## Crystals of space group P4/mmm: Poisson's ratio and Young's modulus

The table lists 7 crystals of space group P4/mmm with their Poisson's ratio and Young's modulus. We calculate all values with EAM in LAMMPS.

```
crystal   Poisson's ratio  Young's modulus (GPa)
NiAg               0.3656                  102.5
Fe2Pd9Pt           0.3643                  162.7
Al5Ni              0.3301                   82.5
NiCu6Pt            0.3219                  157.1
Fe6CoPt            0.3208                  225.5
AlNi               0.3164                  177.9
TaMo2              0.3138                  262.0
```

The Poisson's ratio and the Young's modulus tend to move in opposite directions. A higher Poisson's ratio usually goes with a lower Young's modulus. An exception is NiAg against Al5Ni. Its Poisson's ratio is higher (0.3656 against 0.3301), yet its Young's modulus is higher (102.5 GPa against 82.5 GPa). The Poisson's ratio ranges from 0.3138 for TaMo2 to 0.3656 for NiAg.